# Table of minimum direct gap and electron affinity for films that contain silicon

The table lists 6 films that contain silicon with their minimum direct gap and electron affinity. All values were calculated with PBEsol+D3(BJ) in SIESTA. The structures used here come from an earlier relaxation with r2SCAN.

\begin{tabular}{lrrrr}
\hline
crystal & crystal structure & film & minimum direct gap (eV) & electron affinity (eV) \\
\hline
MgGa2SiN4(100) & I-42m & 11.4 Å & 0.20 & 5.566 \\
BSi2As(110) & I-42d & 3.6 Å & 0.57 & 4.447 \\
Si2SnN4(010) & P2\_1/m & 6.1 Å & 0.71 & 5.056 \\
Si3As3N(0001) & P6\_3/m & 9.6 Å & 1.32 & 4.023 \\
ZnSiO3(11-20) & R3m & 11.0 Å & 3.01 & 3.979 \\
MgSiO3(11-20) & R3c & 4.8 Å & 3.40 & 2.831 \\
\hline
\end{tabular}

The minimum direct gap and the electron affinity tend to move in opposite ways. A larger minimum direct gap usually comes with a smaller electron affinity. Among the departures from this tendency is Si2SnN4(010). Its minimum direct gap of 0.71 eV exceeds the 0.57 eV of BSi2As(110), whereas its electron affinity (5.056 eV) is larger than the 4.447 eV found for BSi2As(110).